# Table of effective hole mass, effective electron mass and minimum direct gap for crystals of four elements

This table records the effective hole mass, effective electron mass and minimum direct gap calculated for 13 crystals of four elements. VASP was used with LAK throughout. The crystal structures had been relaxed with LDA before these calculations. The mean atomic mass was obtained from the formula of each crystal, not from the calculations. Calculations of this kind did not show whether all of these crystals can be made, and some of them exist only on paper.

```
crystal	structure	mean atomic mass (u)	hole mass (mₑ)	electron mass (mₑ)	minimum direct gap (eV)
YTaSi2O8	I-4m2	38	2.487	2.07	4.396
ScTaSi2O8	I-4m2	34	2.463	1.86	4.761
Lu2AlGaO6	C2/m	54	2.173	0.41	5.013
Li2NbBiO6	R3	41	2.013	0.70	2.232
TaAlSi2O8	I-4m2	33	1.916	1.38	5.223
Sc2AlInO6	R3	33	1.862	0.52	4.772
Ba2ZrTiO6	P4/mmm	51	1.276	0.65	3.077
TaSn2BiO6	I4/m	72	0.476	0.39	2.204
TaPb2BiO6	I4/m	90	0.460	0.41	2.352
CsLiPb2Cl6	P4/mmm	77	0.198	0.66	2.426
RbLiPb2Cl6	P4/mmm	72	0.193	0.65	2.414
Al3Ga3Sb5P	P3m1	77	0.170	0.21	0.641
Li2Bi2Se3S	Imm2	88	0.129	0.11	1.001
```

Where the effective electron mass was larger, the effective hole mass was usually larger too. One counterexample was CsLiPb2Cl6, whose effective electron mass of 0.66 mₑ was larger than that of Lu2AlGaO6, at 0.41 mₑ. Its effective hole mass, 0.198 mₑ, was nevertheless smaller than the 2.173 mₑ found for Lu2AlGaO6. No crystal in the table had an effective electron mass above that of YTaSi2O8, which was 2.07 mₑ, or below that of Li2Bi2Se3S, which was 0.11 mₑ.